The values in this table are calculated band gaps for 15 crystals that contain chlorine, obtained with HSE06 as implemented in VASP. All calculations use crystal structures relaxed previously with r2SCAN+D3(BJ). No calculation is needed for the mean atomic mass, which follows from the formula.

```
crystal              mean atomic mass (u)  band gap (eV)
Na2CaH2Cl2 (P4/mmm)                 22.71          3.829
Rb2CaH2Cl2 (P4/mmm)                 40.56          4.936
ZrNCl (R-3m)                        46.89          2.750
BeCl2 (Ibam)                        26.64          7.917
TiBrCl3 (P1)                        46.82          3.196
YCl (CsCl type)                     62.18          0.000
YCl (R-3m)                          62.18          0.000
MgCl2 (Pmma)                        31.74          5.820
ZrTiP2Cl2 (Pm)                      45.32          2.186
ScCl3 (R-3)                         37.83          5.195
VClO (Pmmn)                         34.13          2.410
BiSCl (Pnma)                        92.16          2.585
CdCl2 (R-3m)                        61.10          4.896
TiBr2Cl2 (C2)                       55.71          2.890
CuBiSeCl2 (Cmcm)                    84.48          1.700
```

- A larger band gap is, as a rule, accompanied by a lower mean atomic mass.
- The tendency does not hold for CdCl2 and VClO. Although the band gap of CdCl2, 4.896 eV, is larger than that of VClO, 2.410 eV, its mean atomic mass of 61.10 u is higher than the 34.13 u of VClO.
- ScCl3 and Na2CaH2Cl2 also break the tendency: ScCl3 has the larger band gap (5.195 eV against 3.829 eV), yet its mean atomic mass is higher (37.83 u against 22.71 u).